Computed outward shift of the neighbours and maximum shift of a host atom for point defects in crystals that contain platinum

For 11 point defects in crystals that contain platinum I computed the outward shift of the neighbours and maximum shift of a host atom with SevenNet-l3i5. The calculations were carried out in SevenNet 0.13.0, and the table summarizes the results.

<table>
<tr><th>crystal</th><th>crystal structure</th><th>defect</th><th>mean outward shift of neighbours (Å)</th><th>max. shift of a host atom (Å)</th></tr>
<tr><td>Pt6SiGe2</td><td>P-62m</td><td>Si-on-Pt antisite (11-fold site), cell of 27 atoms</td><td>0.0</td><td>1.153</td></tr>
<tr><td>Ca2PtO4</td><td>Pbam</td><td>Pt-on-Ca antisite, cell of 28 atoms</td><td>0.0</td><td>0.263</td></tr>
<tr><td>Nb2PtIrMo4</td><td>Pm</td><td>Nb vacancy (site 1 of 2), cell of 31 atoms</td><td>0.0</td><td>0.209</td></tr>
<tr><td>Al4CuPt</td><td>R-3m</td><td>Al vacancy (4-fold site), cell of 23 atoms</td><td>0.1</td><td>0.193</td></tr>
<tr><td>CoPt3Si2Ge2</td><td>Pm</td><td>Pt-on-Co antisite, cell of 32 atoms</td><td>0.1</td><td>0.183</td></tr>
<tr><td>Ni5Pt2IrSi8</td><td>Pm</td><td>Pt vacancy (next to 1 Ir, 2 Ni, 1 Pt and 6 Si), cell of 31 atoms</td><td>−0.1</td><td>0.172</td></tr>
<tr><td>PtSn</td><td>NiAs type</td><td>Pt vacancy, cell of 31 atoms</td><td>−0.1</td><td>0.165</td></tr>
<tr><td>TiPt7Si8</td><td>Pm</td><td>Ti-on-Pt antisite (site 3 of 7), cell of 32 atoms</td><td>0.0</td><td>0.117</td></tr>
<tr><td>Rb2PtS2</td><td>Immm</td><td>S-on-Pt antisite, cell of 35 atoms</td><td>0.1</td><td>0.110</td></tr>
<tr><td>Ti3PtSi4</td><td>Pm</td><td>Ti vacancy (site 2 of 3), cell of 31 atoms</td><td>−0.1</td><td>0.104</td></tr>
<tr><td>PtRh</td><td>R-3m</td><td>Rh vacancy, cell of 31 atoms</td><td>0.0</td><td>0.028</td></tr>
</table>

The calculated maximum shift of a host atom is smallest for the Rh vacancy in PtRh, with 0.028 Å, and largest for the Si-on-Pt antisite in Pt6SiGe2, with 1.153 Å. Across this set, the outward shift of the neighbours does not follow the maximum shift of a host atom in any clear way.